**Crystals of space group P4/mmm: formation energy and elastic constant C44**

For 7 crystals of space group P4/mmm we calculated the formation energy and elastic constant C44 with PBE in VASP 6.6.1, and the table collects those values.

```
crystal	formation energy (eV/atom)	C44 (GPa)
AlCd3	0.091	4
MgIn3	-0.039	10
Sr2PH	-0.815	14
TiPbSO2	-1.732	37
Al2CuRh	-0.643	100
SrZrAl2O6	-2.930	142
ZrHfCN	-1.405	169
```

For formation energy, the two ends are AlCd3 at 0.091 eV/atom and SrZrAl2O6 at −2.930 eV/atom. A crystal with a higher formation energy here usually has a lower elastic constant C44, though it isn't a strict rule. Against the trend, Al2CuRh has a higher formation energy than Sr2PH, −0.643 eV/atom against −0.815 eV/atom, and an elastic constant C44 that is higher, 100 GPa against 14 GPa.